Here we compare 18 crystals of four elements. For each, the table gives the shear modulus and formation energy. These were calculated with PET-OMat-S, using UPET.

```
crystal      structure  shear modulus (GPa)  formation energy (eV/atom)
Sc2AlInN4           Cm                  119                     -1.1313
LiLa2NiSb4       P-4m2                   29                     -0.8260
Nb2Mo2Se3S3         Pm                   43                     -0.7630
ZrCrCN             R3m                  134                     -0.7228
BaSrIn4As4       P-3m1                   27                     -0.6073
SrCa5Li3Pt3         Cm                   13                     -0.5152
Al4InP4N           R3m                   30                     -0.4670
BaHfAl4Au4        P4mm                   21                     -0.4640
AlGa4As2P3         R3m                   44                     -0.4153
Ga2InAsP2           Cc                   39                     -0.3199
Li4CuAgBi2         R3m                   15                     -0.3056
Be2GeSnAs4         I-4                   42                     -0.1716
CuSnTeSe           R3m                   18                     -0.1637
Si8GeSnC10        C222                  164                     -0.0575
CdNi6Hg2Pb3      P-6m2                   37                      0.0753
NiPdPtRu3         Pmm2                  120                      0.1716
Co2NiCu4Ir      P4/mmm                   44                      0.2185
Na2PbPN         P4/mmm                   22                      0.2832
```

Of all crystals in the table, Na2PbPN has the highest formation energy, at 0.2832 eV/atom. The lowest formation energy belongs to Sc2AlInN4, at -1.1313 eV/atom. There is no clear tendency linking the shear modulus to the formation energy here. Consider the 4 crystals that contain indium. Their formation energy averages -0.6314 eV/atom. For all other crystals, the average is -0.2611 eV/atom.